**Worked example: electron affinity and minimum direct gap of films that contain tellurium**

Consider the 13 films that contain tellurium in the table below, whose electron affinity and minimum direct gap have been obtained from PBE calculations run in GPAW. Before these calculations, the structures were relaxed with PBEsol, a different method.

```
crystal,crystal structure,film,electron affinity (eV),minimum direct gap (eV)
TeO2(010),P2_12_12_1,9.9 Å,2.21,2.8
ZnCd3HgTe5(010),Cm,4.5 Å,3.10,2.1
Bi3SbTe3S3(010),Cm,4.2 Å,3.12,1.7
Sb2Te2Se(010),C2/m,4.2 Å,3.25,1.3
Zn2TeS(11-20),R3m,8.1 Å,3.47,2.0
MgZn2Te3(11-20),P3m1,6.5 Å,3.53,2.1
PbTe(110),rock salt,13.7 Å,3.69,0.9
ZnSnTeSe(11-20),R3m,10.2 Å,3.74,1.1
HgCdTe2(100),Pmn2_1,9.2 Å,3.95,1.3
Cd3TeSe2(11-20),P3m1,8.8 Å,4.09,1.4
Hg3Te2Se(11-20),P3m1,9.1 Å,4.24,0.7
AlCuTe2(110),I-42d,6.4 Å,4.67,0.3
TeSe(100),C2,22.3 Å,4.67,0.5
```

Broadly speaking, the crystals with a larger minimum direct gap are those with a smaller electron affinity, though the link is a tendency rather than a rule. Cd3TeSe2(11-20) and PbTe(110) go against this tendency. Cd3TeSe2(11-20) has the larger minimum direct gap (1.4 eV against 0.9 eV), yet its electron affinity is larger: 4.09 eV against 3.69 eV. A second exception appears when MgZn2Te3(11-20) is compared with Bi3SbTe3S3(010). MgZn2Te3(11-20) has the larger minimum direct gap (2.1 eV against 1.7 eV), yet its electron affinity of 3.53 eV is larger than the 3.12 eV found for Bi3SbTe3S3(010).